Computed mean nearest-neighbour distance and refractive index of crystals that contain magnesium

Below are 9 crystals that contain magnesium. For each, the mean nearest-neighbour distance and refractive index were calculated with r2SCAN+D4, using the unnamed code.

```
crystal           mean nearest-neighbour distance (Å)  long-wavelength refractive index
Mg2TeSe (P4/mmm)                                 2.85                             2.575
MgCdTe2 (Pmc2_1)                                 2.80                             2.444
MgZnCd2Te4 (Pm)                                  2.72                             2.597
Mg6Se5S (P-62m)                                  2.67                             2.380
Mg3SeS2 (Cmcm)                                   2.60                             2.285
MgSe (P6_3mc)                                    2.57                             2.060
MgSe (R3m)                                       2.57                             2.059
MgZnCd2S4 (Pm)                                   2.41                             2.221
SrMg2O3 (Immm)                                   2.12                             1.809
```

Crystals with a higher refractive index tend to have a larger mean nearest-neighbour distance as well. The rule is not strict. Compare MgZnCd2S4 and MgSe (R3m). The refractive index of MgZnCd2S4 is higher, at 2.221 against 2.059. Yet its mean nearest-neighbour distance is smaller: 2.41 Å against 2.57 Å. Consider the 3 crystals that contain tellurium. Their mean refractive index is 2.539. The remaining crystals average 2.136. At the top of the range lies MgZnCd2Te4, with a refractive index of 2.597. At the bottom lies SrMg2O3, with 1.809.